I calculated the effective electron mass and effective hole mass of 13 crystals of space group R3m with r2SCAN, running VASP, and set out the values in the table below. Note that only the mean atomic mass is not calculated here: it is determined by the formula.

| crystal | mean atomic mass (u) | electron mass (mₑ) | hole mass (mₑ) |
|---|---|---|---|
| LuGe3H3O6 | 37.8 | 0.9 | 3.24 |
| K2IBrO6 | 38.1 | 0.5 | 1.02 |
| Si2GeN4 | 26.4 | 0.4 | 0.85 |
| ZrHf2TiO8 | 52.0 | 2.7 | 0.75 |
| TaCu3Se3S | 80.1 | 1.1 | 0.65 |
| Y2Sc2GaN5 | 40.7 | 0.3 | 0.58 |
| Ga3InN4 | 47.5 | 0.1 | 0.40 |
| Zn3Cd2SeS4 | 62.8 | 0.2 | 0.37 |
| ZnCd4Se2S3 | 76.9 | 0.1 | 0.37 |
| AlBAsN | 31.7 | 0.4 | 0.30 |
| GaBAsP | 46.6 | 0.3 | 0.22 |
| B2SbAs | 54.6 | 0.3 | 0.21 |
| AlGa3SbAs3 | 72.8 | 0.1 | 0.12 |

- The effective hole mass ranges from 0.12 mₑ for AlGa3SbAs3 to 3.24 mₑ for LuGe3H3O6.
- I find that effective hole mass and effective electron mass tend to rise together: where the effective hole mass is larger, the effective electron mass is usually larger as well.
- A counterexample: Ga3InN4 (effective hole mass 0.40 mₑ, effective electron mass 0.1 mₑ) and GaBAsP (effective hole mass 0.22 mₑ, effective electron mass 0.3 mₑ). The effective hole mass of Ga3InN4 is larger, yet its effective electron mass is smaller.
- ZnCd4Se2S3 and B2SbAs also run against the tendency: the effective hole mass is 0.37 mₑ for ZnCd4Se2S3 and 0.21 mₑ for B2SbAs, yet the effective electron mass is 0.1 mₑ for ZnCd4Se2S3 and 0.3 mₑ for B2SbAs, so the effective electron mass of ZnCd4Se2S3 is smaller.
- I have separated the 3 crystals that contain oxygen from the rest. Their mean effective hole mass is 1.67 mₑ, against 0.41 mₑ for the others.